**Calculated mean nearest-neighbour distance, elastic constant C11 and Young's modulus for crystals that contain magnesium**

Using SevenNet 0.13.0 and SevenNet-l3i5, the mean nearest-neighbour distance, elastic constant C11 and Young's modulus were calculated for 14 crystals that contain magnesium, as listed in the table below.

| crystal | mean nearest-neighbour distance (Å) | C11 (GPa) | Young's modulus (GPa) |
|---|---|---|---|
| MgZn2CdTe4 (P3m1) | 2.734 | 58 | 39.4 |
| MgBeGe2As4 (I-4) | 2.376 | 72 | 53.0 |
| Mg2GeSnSe6 (R3) | 2.627 | 84 | 40.2 |
| MgZn13 (Fm-3c) | 2.623 | 93 | 33.7 |
| MgPd (CsCl type) | 2.762 | 99 | 35.2 |
| Mg2TeS (P4/mmm) | 2.797 | 99 | 78.4 |
| MgSiP2 (I-42d) | 2.338 | 103 | 75.9 |
| MgHgO2 (P3m1) | 2.070 | 125 | 74.2 |
| MgBi2O6 (P4_2/mnm) | 2.114 | 136 | 134.4 |
| LiMgF3 (cubic perovskite) | 2.116 | 138 | 96.8 |
| Mg4SiGeO8 (P3m1) | 1.823 | 164 | 152.5 |
| MgO (P6_3mc) | 1.996 | 184 | 124.0 |
| MgSc4ZnO8 (F-43m) | 2.068 | 210 | 175.3 |
| MgNi2Si (P6_3/mmc) | 2.417 | 221 | 144.0 |

The largest mean nearest-neighbour distance belongs to Mg2TeS, and the smallest to Mg4SiGeO8. A higher Young's modulus tends to come with a smaller mean nearest-neighbour distance in this table. MgNi2Si and MgHgO2 go against this: MgNi2Si has a Young's modulus of 144.0 GPa and MgHgO2 one of 74.2 GPa, but the mean nearest-neighbour distance is 2.417 Å for MgNi2Si and 2.070 Å for MgHgO2, so that of MgNi2Si is larger. These results do not settle whether each crystal can be made in practice, and some of the crystals are purely hypothetical.